For 9 crystals of three elements, volume per atom and density were calculated with SevenNet-l3i5, using SevenNet. The table gives the results. No calculation went into the mean atomic mass. It is taken from the formula.

\begin{tabular}{lrrrr}
\hline
crystal & structure & volume per atom (Å³) & density (g/cm³) & mean atomic mass (u) \\
\hline
TaVC2 & R-3m & 10.195 & 10.4 & 64.0 \\
CdSiO3 & R32 & 10.543 & 5.9 & 37.7 \\
Zr3HfO8 & P-42m & 11.624 & 6.9 & 48.3 \\
YMn2O4 & I4\_1/a & 11.720 & 5.3 & 37.5 \\
ZrHf3N2 & Immm & 15.757 & 11.5 & 109.1 \\
RbTaO3 & C2/m & 17.272 & 6.0 & 62.9 \\
Ba2PbO4 & I4/mmm & 18.512 & 7.0 & 78.0 \\
CuPtTe2 & P4/mmm & 21.424 & 10.0 & 128.5 \\
Zn3Hg2Te5 & I-4m2 & 32.312 & 6.3 & 123.5 \\
\hline
\end{tabular}

As a rule, where the density is higher, the mean atomic mass is higher too. The tendency does not always hold. For TaVC2, the density is higher than for Zn3Hg2Te5 (10.4 g/cm³ against 6.3 g/cm³), and still its mean atomic mass is lower (64.0 u against 123.5 u). Despite heavier atoms, Zn3Hg2Te5 is the less dense one. Its volume per atom is 32.312 Å³, compared with 10.195 Å³ in TaVC2, and since density is mean atomic mass divided by volume per atom, that settles it. Likewise, ZrHf3N2 does not follow the rule when set against CuPtTe2. Its density is higher (11.5 g/cm³ against 10.0 g/cm³), but its mean atomic mass is lower (109.1 u against 128.5 u). Volume per atom decides it. For CuPtTe2 it is 21.424 Å³, for ZrHf3N2 only 15.757 Å³. Because density is mean atomic mass over volume per atom, CuPtTe2 ends up less dense than ZrHf3N2 in spite of its heavier atoms. Mean density: 6.2 g/cm³ for the 5 crystals that contain oxygen, 9.6 g/cm³ for the others.